# Calculated maximum atomic spin moment and gap between filled and empty levels of point defects in crystals that contain oxygen

We start with 12 point defects in crystals that contain oxygen. Their maximum atomic spin moment and gap between filled and empty levels were calculated with HSE06 in the unnamed code, and the table shows the results. Before these calculations, the structures had been relaxed with another method, PBEsol.

```
crystal     crystal structure                                                                      defect  max. spin moment of an atom (μB)  gap between filled and empty levels (eV)
HfTiO4                 P2_1/m                                                   N-doped, cell of 48 atoms                               0.6                                       2.4
AlGaO3                    R32                                                  Ce-doped, cell of 40 atoms                               0.9                                       1.8
TiSiO4                     C2                                                  Bi-doped, cell of 36 atoms                               0.3                                       1.8
Ca2Ti2MnO8               C2/m                                            H interstitial, cell of 27 atoms                               2.6                                       1.7
LuScSi2O7                  C2                                                  Cl-doped, cell of 33 atoms                               0.2                                       1.4
AlPO4                     I-4  Cu interstitial, −1.5% biaxial strain in the (001) plane, cell of 49 atoms                               0.2                                       1.1
ZrHf3O8                  Pmm2                                  Hf vacancy (site 1 of 2), cell of 23 atoms                               0.7                                       0.9
MgZnSn2O6                  R3                                                  Bi-doped, cell of 40 atoms                               0.2                                       0.8
Y2Hf2O7                  C2/m                                                Hf vacancy, cell of 32 atoms                               0.8                                       0.4
ZrHfO4                P-42_1m                                                Zr vacancy, cell of 23 atoms                               1.1                                       0.4
V2Mn2O7                  C2/m                                           Mn interstitial, cell of 34 atoms                               4.0                                       0.3
ZrO2                 P4_2/nmc                                                  Zn-doped, cell of 24 atoms                               0.3                                       0.0
```

There is no obvious tendency connecting gap between filled and empty levels and maximum atomic spin moment in this table, so one cannot be used to guess the other.